Using VASP and the PBE method, we computed the lattice parameter a and density for 10 crystals of space group F-43m that contain germanium, and the table gathers them in one place.

| crystal | a (Å) | density (g/cm³) |
|---|---|---|
| GeSb4Se | 8.725 | 6.39 |
| Ga2GeO5 | 8.172 | 3.55 |
| Ge5F | 7.694 | 5.57 |
| Ge4P | 7.678 | 4.68 |
| ZrHfGe4 | 7.677 | 8.22 |
| Ta4IrGe | 7.597 | 14.98 |
| ZrMoGe4 | 7.547 | 7.38 |
| WSiGe4 | 7.525 | 7.83 |
| Al4RuGe | 7.275 | 4.86 |
| Ge2Sn | 6.733 | 5.75 |

No crystal here exceeds GeSb4Se in lattice parameter a, which reaches 8.725 Å, and none falls below Ge2Sn, at 6.733 Å. Among these crystals, no consistent link between the lattice parameter a and the density stands out. Ta4IrGe and WSiGe4 are a near match in lattice parameter a (7.597 Å and 7.525 Å) but not in density, which is 14.98 g/cm³ for Ta4IrGe and 7.83 g/cm³ for WSiGe4.

Volumes calculated with PBE tend to be a little larger than measured ones, so the densities come out a little low.